For this exercise we take 11 crystals that contain silicon and tabulate their minimum direct gap and formation energy, values that were calculated with PBEsol using the unnamed code.

| crystal | structure | minimum direct gap (eV) | formation energy (eV/atom) |
|---|---|---|---|
| ZrSiO4 | P2 | 4.779 | −3.0174 |
| HfSi2O6 | C222 | 5.203 | −2.9683 |
| SiO2 | P3_221 | 6.013 | −2.8521 |
| HfZnSi2O7 | C2 | 4.107 | −2.7689 |
| Si3GeO8 | Cmmm | 3.865 | −2.5084 |
| ZrHfSi2Se8 | I-4m2 | 0.913 | −0.7458 |
| CdSiN2 | Pna2_1 | 2.155 | −0.6686 |
| Si8GeSnC10 | R3m | 2.444 | −0.0342 |
| SiGe4 | I-4m2 | 0.284 | 0.0093 |
| Si3Ge2 | Cm | 0.694 | 0.0109 |
| SiC | R-3m | 1.703 | 0.0623 |

There is a general tendency for the formation energy to be lower in crystals whose minimum direct gap is larger, even if not every pair follows it. SiO2 and ZrSiO4 go against this tendency. SiO2 has the larger minimum direct gap (6.013 eV against 4.779 eV), yet its formation energy is higher: −2.8521 eV/atom against −3.0174 eV/atom. The 5 crystals that contain oxygen have a mean formation energy of −2.8230 eV/atom, while the others average −0.2277 eV/atom. The formation energy ranges from −3.0174 eV/atom for ZrSiO4 up to 0.0623 eV/atom for SiC.